## Calculated mean nearest-neighbour distance and density for crystals of four elements

We calculated mean nearest-neighbour distance and density for 17 crystals of four elements. The method was PET-MAD-S 1.6 and the program was UPET 0.3.1. The results are collected in the table below. One column needs no calculation at all. The mean atomic mass comes straight from the chemical formula.

```json
[
  {"crystal": "SnPbTeS (Pmmn)", "mean nearest-neighbour distance (Å)": 2.9776, "density (g/cm³)": 6.77, "mean atomic mass (u)": 121.39},
  {"crystal": "Mg2Pb2TeSe3 (P3m1)", "mean nearest-neighbour distance (Å)": 2.7478, "density (g/cm³)": 5.04, "mean atomic mass (u)": 103.44},
  {"crystal": "AlIn4Sb2As3 (C2)", "mean nearest-neighbour distance (Å)": 2.5967, "density (g/cm³)": 5.34, "mean atomic mass (u)": 95.45},
  {"crystal": "Zn2Cd3HgSe6 (P3m1)", "mean nearest-neighbour distance (Å)": 2.5596, "density (g/cm³)": 5.87, "mean atomic mass (u)": 95.20},
  {"crystal": "NaCaLaBr6 (P312)", "mean nearest-neighbour distance (Å)": 2.9320, "density (g/cm³)": 3.73, "mean atomic mass (u)": 75.71},
  {"crystal": "ZrHfRu2N4 (P2/m)", "mean nearest-neighbour distance (Å)": 2.1906, "density (g/cm³)": 10.37, "mean atomic mass (u)": 65.99},
  {"crystal": "ZrHf2TiO8 (P-4m2)", "mean nearest-neighbour distance (Å)": 2.0175, "density (g/cm³)": 7.94, "mean atomic mass (u)": 52.01},
  {"crystal": "Sr4AlSbO8 (C2/m)", "mean nearest-neighbour distance (Å)": 2.1019, "density (g/cm³)": 5.45, "mean atomic mass (u)": 44.80},
  {"crystal": "BaSrMg4P4 (P-3m1)", "mean nearest-neighbour distance (Å)": 2.7342, "density (g/cm³)": 3.07, "mean atomic mass (u)": 44.61},
  {"crystal": "Sc3AlIn3N7 (Cm)", "mean nearest-neighbour distance (Å)": 2.1940, "density (g/cm³)": 6.27, "mean atomic mass (u)": 43.17},
  {"crystal": "HfTi5CN5 (Cm)", "mean nearest-neighbour distance (Å)": 2.1085, "density (g/cm³)": 6.88, "mean atomic mass (u)": 41.66},
  {"crystal": "SiGe4SnN8 (R3m)", "mean nearest-neighbour distance (Å)": 1.8982, "density (g/cm³)": 6.42, "mean atomic mass (u)": 39.24},
  {"crystal": "YSc2GaN4 (C2/m)", "mean nearest-neighbour distance (Å)": 2.2142, "density (g/cm³)": 5.36, "mean atomic mass (u)": 38.07},
  {"crystal": "B4SbAsP2 (Pmm2)", "mean nearest-neighbour distance (Å)": 2.0316, "density (g/cm³)": 4.61, "mean atomic mass (u)": 37.73},
  {"crystal": "Si4GePbN8 (Pm)", "mean nearest-neighbour distance (Å)": 1.7766, "density (g/cm³)": 5.02, "mean atomic mass (u)": 36.02},
  {"crystal": "Ca3MgC4N8 (R-3m)", "mean nearest-neighbour distance (Å)": 1.5134, "density (g/cm³)": 2.32, "mean atomic mass (u)": 19.04},
  {"crystal": "CaMgC2O6 (R-3)", "mean nearest-neighbour distance (Å)": 1.4735, "density (g/cm³)": 2.88, "mean atomic mass (u)": 18.44}
]
```

Compare the columns for mean nearest-neighbour distance and mean atomic mass. Where the mean nearest-neighbour distance is larger, the mean atomic mass is mostly higher too. Not every pair fits. Compare YSc2GaN4 (mean nearest-neighbour distance 2.2142 Å, mean atomic mass 38.07 u) with ZrHf2TiO8 (mean nearest-neighbour distance 2.0175 Å, mean atomic mass 52.01 u). The mean nearest-neighbour distance is larger for YSc2GaN4, and yet the mean atomic mass is lower. Of all the crystals here, SnPbTeS has the largest mean nearest-neighbour distance, with 2.9776 Å. The smallest mean nearest-neighbour distance is found for CaMgC2O6, with 1.4735 Å. The mean nearest-neighbour distance alone does not fix the mean atomic mass. SnPbTeS and NaCaLaBr6 have a similar mean nearest-neighbour distance, 2.9776 Å and 2.9320 Å, and still a clearly different mean atomic mass, 121.39 u and 75.71 u.